# Crystals that contain indium: minimum optical phonon frequency and shear modulus

For 12 crystals that contain indium, the minimum optical phonon frequency and shear modulus below were calculated with MACE-MPA-0 in MACE 0.3.16.

```
crystal              min. optical phonon at Γ (cm⁻¹)  shear modulus (GPa)
Ga7InAs3P5 (Cm)                                   56                39.51
Y2ScInN4 (Cm)                                    109                99.74
InFe3Rh4 (Pmmm)                                   53                56.14
InPtSn (Pmmn)                                     39                28.80
GaIn4AsP4 (Imm2)                                  51                28.31
In5P3N2 (R3m)                                     36                30.30
Al3InAg2 (Fmm2)                                   50                13.04
Al3InAu2 (Fmm2)                                   20                16.64
In3CuAu2Sn6 (Cm)                                  15                 6.61
Sc6InN7 (C2/m)                                   143               144.44
Ti4In2CN (P-3m1)                                  63                81.41
Li2In2SiGe3O12 (P1)                               88                44.55
```

Sc6InN7 has the highest shear modulus in the table, 144.44 GPa. In3CuAu2Sn6 has the lowest shear modulus, 6.61 GPa. Crystals with a higher shear modulus mostly have a higher minimum optical phonon frequency. An exception: In5P3N2 has a higher shear modulus than GaIn4AsP4 (30.30 GPa against 28.31 GPa), and still its minimum optical phonon frequency of 36 cm⁻¹ is lower than that of GaIn4AsP4, 51 cm⁻¹. Some of these crystals exist only on paper, and calculations like these do not show which can be made.